Computed Debye temperature and lattice parameter a of crystals of space group P-62m that contain germanium

We report the Debye temperature and lattice parameter a of 12 crystals of space group P-62m that contain germanium. All values were computed with MACE-MPA-0 in MACE.

| crystal | elastic Debye temperature (K) | a (Å) |
|---|---|---|
| TiNbGe | 477 | 6.9165 |
| Ti3Ni3Si2Ge | 477 | 6.1231 |
| TiVGe | 447 | 6.8934 |
| ZrTiGe | 439 | 7.0741 |
| Fe6Ge2B | 431 | 6.3782 |
| Ru6Si2Ge | 415 | 6.0870 |
| Ni6SiGe2 | 410 | 6.5708 |
| CoMoGe | 386 | 6.0037 |
| Ti3Ir3Si2Ge | 360 | 6.4072 |
| GaFe6Ge2 | 309 | 6.8592 |
| Pd6SiGe2 | 306 | 6.6634 |
| Pt6SiGe2 | 194 | 6.6305 |

Knowing the Debye temperature of a crystal here does not indicate its lattice parameter a in any clear way. Along the series Ni6SiGe2 410 K, Pd6SiGe2 306 K, Pt6SiGe2 194 K, one element moves down its group. The Debye temperature falls at each step. Averaged over the 5 crystals that contain titanium, the Debye temperature is 440 K. The other crystals give a mean of 350 K.